Films with (110) faces: mean nearest-neighbour distance and surface energy

Listed below are 16 films with (110) faces. For each, the mean nearest-neighbour distance and surface energy were calculated with MACE-MPA-0, using MACE.

```
crystal        crystal structure    film  mean nearest-neighbour distance (Å)  surface energy (J/m²)
Cs4TlCl5(110)                 I4  15.1 Å                               3.3090                   0.21
SnS(110)                    Pnma   5.7 Å                               2.5225                   0.40
La3PTe2(110)              I4/mmm   6.3 Å                               2.9828                   0.42
LiInSn(110)         half-Heusler   4.7 Å                               2.9627                   0.43
Sn(110)                 I4_1/amd   8.2 Å                               3.0240                   0.46
NiPdSiGe(110)               Pmm2   9.3 Å                               2.4562                   0.71
YCu(110)               CsCl type  12.3 Å                               2.9078                   0.98
GaPt(110)                  P2_13   3.5 Å                               2.5221                   0.99
ScAg(110)              CsCl type   4.8 Å                               2.8553                   1.04
Ge2N2O(110)               Cmc2_1  19.7 Å                               1.7984                   1.22
LaO(110)               rock salt   5.4 Å                               2.4820                   1.26
Mn2RuSi(110)               F-43m   4.0 Å                               2.4747                   1.82
MoB4(110)                   Immm  10.1 Å                               1.8673                   2.15
Ta3Co2Mo(110)               Fmm2   8.6 Å                               2.4786                   2.58
FeNiB(110)                  Fmmm   7.1 Å                               2.0383                   2.61
BN(110)              zinc blende   7.6 Å                               1.5182                   2.85
```

A larger mean nearest-neighbour distance tends to go with a lower surface energy. The rule does not hold for every pair. Ta3Co2Mo(110) and Ge2N2O(110) go against this tendency. Ta3Co2Mo(110) has the larger mean nearest-neighbour distance of the two (2.4786 Å against 1.7984 Å). Yet its surface energy is higher (2.58 J/m² against 1.22 J/m²). Another exception is the pair of Sn(110) and SnS(110). Sn(110) has the larger mean nearest-neighbour distance, with 3.0240 Å against 2.5225 Å. Yet the surface energy of Sn(110) is higher, with 0.46 J/m² against 0.40 J/m². The largest value of the mean nearest-neighbour distance is 3.3090 Å, for Cs4TlCl5(110). The smallest is 1.5182 Å, for BN(110). GaPt(110) and Ta3Co2Mo(110) agree closely in mean nearest-neighbour distance, with 2.5221 Å and 2.4786 Å. They differ clearly in surface energy, with 0.99 J/m² and 2.58 J/m².